## Point defects in crystals that contain gold: substitution energy and change in volume per atom

Below are substitution energy and change in volume per atom of 9 point defects in crystals that contain gold. All values come from PET-OMat-S calculations in UPET 0.3.1.

| crystal | crystal structure | defect | substitution energy (eV) | change in volume (%) |
|---|---|---|---|---|
| AlAuO2 | P6_3/mmc | Cd-doped, cell of 32 atoms | 6.3 | 4.1 |
| Nb3Au2 | I4/mmm | Ti-doped, cell of 25 atoms | 0.0 | -0.3 |
| Au4PbBi | I-4m2 | Sn-doped, −0.8% biaxial strain in the (001) plane, cell of 24 atoms | 0.1 | -0.4 |
| LaAu2Si2 | I4/mmm | Sb-doped, −1% biaxial strain in the (001) plane, cell of 25 atoms | 0.6 | 2.1 |
| AuSb2 | Pa-3 | As-doped, cell of 24 atoms | 0.2 | -1.1 |
| KAuCl4 | P2_1/c | Zn-doped, cell of 24 atoms | -0.7 | -2.1 |
| LiAuS | Fddd | Cd-doped, cell of 24 atoms | 2.1 | 2.9 |
| Au | fcc | W-doped, cell of 27 atoms | 2.1 | -0.4 |
| TiAu | P4/nmm | Nb-doped, cell of 32 atoms | 0.5 | 0.3 |

Where the substitution energy is higher, the change in volume per atom is mostly larger as well. One exception is W-doped Au compared with Nb-doped TiAu: its substitution energy is higher (2.1 eV against 0.5 eV), but its change in volume per atom is smaller (-0.4 % against 0.3 %). Cd-doped AlAuO2 has the largest change in volume per atom in the table, 4.1 %. The smallest change in volume per atom, -2.1 %, belongs to Zn-doped KAuCl4. The defects carry no charge, and atoms added or removed are taken from or given to the pure elements.